Below are 9 crystals of two elements. Their bulk modulus and shear modulus were calculated with PET-MAD-S 1.6+D3(BJ). The program was UPET.

<table>
<tr><th>crystal</th><th>structure</th><th>bulk modulus (GPa)</th><th>shear modulus (GPa)</th></tr>
<tr><td>ZnTe</td><td>P6_222</td><td>55.77</td><td>31.32</td></tr>
<tr><td>GeC</td><td>zinc blende</td><td>184.12</td><td>152.62</td></tr>
<tr><td>ZnTe</td><td>R3m</td><td>49.45</td><td>24.08</td></tr>
<tr><td>MgCl2</td><td>CdI2 type</td><td>25.68</td><td>15.62</td></tr>
<tr><td>ZnSe</td><td>zinc blende</td><td>63.37</td><td>30.53</td></tr>
<tr><td>Ga2Se5</td><td>C2/m</td><td>22.63</td><td>15.55</td></tr>
<tr><td>Si3N4</td><td>Fd-3m</td><td>296.69</td><td>262.55</td></tr>
<tr><td>MgTe</td><td>wurtzite</td><td>35.89</td><td>12.38</td></tr>
<tr><td>HfSe2</td><td>Pa-3</td><td>101.27</td><td>41.47</td></tr>
</table>

The shear modulus ranges from 12.38 GPa for MgTe to 262.55 GPa for Si3N4. Crystals with a higher bulk modulus mostly have a higher shear modulus as well. The tendency does not hold for ZnSe and ZnTe (P6_222). The bulk modulus of ZnSe is 63.37 GPa, that of ZnTe (P6_222) is 55.77 GPa. The shear modulus of ZnSe is 30.53 GPa, that of ZnTe (P6_222) is 31.32 GPa, so it is lower for ZnSe.